## Table of ionisation energy, minimum direct gap and electron affinity: films with (010) faces that contain sulfur

This page collects calculated values of ionisation energy, minimum direct gap and electron affinity for 7 films with (010) faces that contain sulfur. All calculations were carried out in GPAW 26.7.0 with HSE06@PBE. The crystal structures used here had previously been relaxed with PBEsol.

| crystal | crystal structure | film | ionisation energy (eV) | minimum direct gap (eV) | electron affinity (eV) |
|---|---|---|---|---|---|
| Zn2CdHgS4(010) | Cm | 7.9 Å | 6.714 | 2.8 | 3.900 |
| KCSN(010) | – | 13 Å, S at the surface | 6.642 | 5.4 | 1.350 |
| Al3GaS6(010) | Cm | 5.4 Å | 6.632 | 2.9 | 3.766 |
| Cd3Se2S(010) | Imm2 | 19.1 Å | 6.327 | 1.9 | 4.476 |
| Na2Zn2S3(010) | P2_1/c | 3.5 Å | 5.569 | 3.6 | 1.922 |
| NaBiS2(010) | Fdd2 | 11.6 Å | 5.142 | 1.4 | 3.801 |
| Cs2RbKS6(010) | Cm | 7.6 Å | 5.034 | 2.8 | 2.283 |

A larger minimum direct gap usually goes with a smaller electron affinity in this table. Zn2CdHgS4(010) and NaBiS2(010) run counter to this tendency. Zn2CdHgS4(010) has the larger minimum direct gap of the two, 2.8 eV against 1.4 eV, but a larger electron affinity, 3.900 eV against 3.801 eV.